Calculated maximum atomic spin moment and work function of films with (11-20) faces

SIESTA calculations with PBE give the maximum atomic spin moment and work function listed here for 16 films with (11-20) faces. All geometries come from an earlier relaxation with PBEsol.

| crystal | crystal structure | film | max. spin moment of an atom (μB) | work function (eV) |
|---|---|---|---|---|
| NiPd(11-20) | R-3m | 5.3 Å | 0.95 | 4.4 |
| CaMn2P2(11-20) | P-3m1 | 3.7 Å | 3.05 | 3.4 |
| CoAg(11-20) | WC type | 9.3 Å | 1.86 | 4.0 |
| Cr3Te2Se(11-20) | P-6m2 | 7.6 Å | 4.24 | 4.2 |
| AlCo(11-20) | WC type | 8.1 Å | 1.16 | 3.9 |
| MnSb(11-20) | NiAs type | 6.0 Å | 3.66 | 4.1 |
| TiCrSe2(11-20) | P-3m1 | 7.1 Å | 3.80 | 4.1 |
| CoRh(11-20) | R-3m | 5.2 Å | 2.07 | 4.2 |
| CrAgS2(11-20) | R3m | 5.2 Å | 3.03 | 5.0 |
| Mn2NiAuSb2(11-20) | R3m | 4.3 Å | 4.36 | 4.2 |
| FeNi(11-20) | R-3m | 3.7 Å | 3.00 | 3.8 |
| MgNiO2(11-20) | R-3m | 7.4 Å | 1.52 | 3.6 |
| CoPt(11-20) | WC type | 5.4 Å | 2.06 | 4.6 |
| CrCuS2(11-20) | R3m | 6.9 Å | 3.08 | 4.8 |
| CoCu(11-20) | WC type | 7.4 Å | 1.86 | 4.1 |
| Co3Ge2(11-20) | P-6m2 | 3.9 Å | 1.09 | 4.6 |

Sorting by the maximum atomic spin moment leaves the work function without a clear pattern. Mn2NiAuSb2(11-20) has the largest maximum atomic spin moment in the table, 4.36 μB, and NiPd(11-20) the smallest, 0.95 μB.